# Table of surface energy, electron affinity and minimum direct gap: films that contain germanium

This page collects calculated values of surface energy, electron affinity and minimum direct gap for 10 films that contain germanium. All calculations were carried out in the unnamed code with HSE06.

```
crystal,crystal structure,film,surface energy (J/m²),electron affinity (eV),minimum direct gap (eV)
MgAg2GeTe4(100),I-42m,9.5 Å,0.53,4.766,0.96
ZnGeO3(10-11),R-3,12.4 Å,1.38,4.565,3.60
GeO2(101),P4_12_12,8.2 Å,0.63,4.486,5.34
Ag2GeTeS2(010),Imm2,5.9 Å,0.20,4.297,1.24
In2GeTe(110),I-42d,6.8 Å,0.44,4.077,1.02
Ga2GeTe(110),I-42d,12.6 Å,0.56,3.819,1.31
CdGeN2(010),Pna2_1,3.4 Å,1.38,3.747,2.62
GeSn4Te5(100),I4,4.9 Å,0.23,3.710,0.86
ZrGe2O6(10-10),P-31m,12.7 Å,1.57,3.618,4.70
Ca2Ge3O8(110),C2/m,10.3 Å,0.89,2.856,4.86
```

- The highest surface energy in the table belongs to ZrGe2O6(10-10) (1.57 J/m²), and the lowest to Ag2GeTeS2(010) (0.20 J/m²).
- Crystals with a higher surface energy tend to have a larger minimum direct gap as well, although the trend is not without exceptions.
- ZnGeO3(10-11) and GeO2(101) run counter to this tendency. ZnGeO3(10-11) has the higher surface energy of the two, 1.38 J/m² against 0.63 J/m², but a smaller minimum direct gap, 3.60 eV against 5.34 eV.
- A second departure is seen for MgAg2GeTe4(100) relative to Ag2GeTeS2(010): the surface energy of MgAg2GeTe4(100) is higher, 0.53 J/m² versus 0.20 J/m², whereas its minimum direct gap is smaller, 0.96 eV versus 1.24 eV.
- Averaged over the 5 crystals that contain tellurium, the surface energy is 0.39 J/m². The remaining crystals average 1.17 J/m².